The following table gives the minimum direct gap and effective electron mass of 13 crystals of four elements, as calculated in FLEUR with PBE. The structures used here come from an earlier relaxation with PBEsol.

```json
[
  {"crystal": "K2Ag2TeSe (P4mm)", "minimum direct gap (eV)": 0.6, "electron mass (mₑ)": 0.136},
  {"crystal": "ZrCdAu6Se6 (R3)", "minimum direct gap (eV)": 0.7, "electron mass (mₑ)": 0.215},
  {"crystal": "Al2Ga2SbAs3 (P-4m2)", "minimum direct gap (eV)": 0.7, "electron mass (mₑ)": 0.067},
  {"crystal": "YSc2InN4 (Pmm2)", "minimum direct gap (eV)": 0.7, "electron mass (mₑ)": 0.271},
  {"crystal": "Y2ScInN4 (P2/m)", "minimum direct gap (eV)": 0.8, "electron mass (mₑ)": 0.279},
  {"crystal": "LaMg2Te3F (P-6m2)", "minimum direct gap (eV)": 1.4, "electron mass (mₑ)": 0.384},
  {"crystal": "Ba2ZrPbO6 (Fm-3m)", "minimum direct gap (eV)": 2.4, "electron mass (mₑ)": 0.372},
  {"crystal": "Ba3Ti2SnO9 (Cmmm)", "minimum direct gap (eV)": 2.4, "electron mass (mₑ)": 2.064},
  {"crystal": "LuYSc2O6 (P4/mmm)", "minimum direct gap (eV)": 2.5, "electron mass (mₑ)": 0.539},
  {"crystal": "BaTaSbO6 (F-43m)", "minimum direct gap (eV)": 2.7, "electron mass (mₑ)": 0.365},
  {"crystal": "ScGa2InO6 (R3)", "minimum direct gap (eV)": 3.1, "electron mass (mₑ)": 0.295},
  {"crystal": "La2ScAlO6 (Fm-3m)", "minimum direct gap (eV)": 3.3, "electron mass (mₑ)": 0.633},
  {"crystal": "LaYSc2O6 (I-42m)", "minimum direct gap (eV)": 3.3, "electron mass (mₑ)": 1.018}
]
```

The effective electron mass and the minimum direct gap mostly move in the same direction. A crystal with a larger effective electron mass usually also has a larger minimum direct gap. One exception: Ba3Ti2SnO9 has a larger effective electron mass than ScGa2InO6 (2.064 mₑ against 0.295 mₑ), while the minimum direct gap of Ba3Ti2SnO9 is smaller (2.4 eV against 3.1 eV). Splitting the table by whether the crystals contain oxygen gives 7 crystals with a mean minimum direct gap of 2.8 eV, and a mean of 0.8 eV for the rest.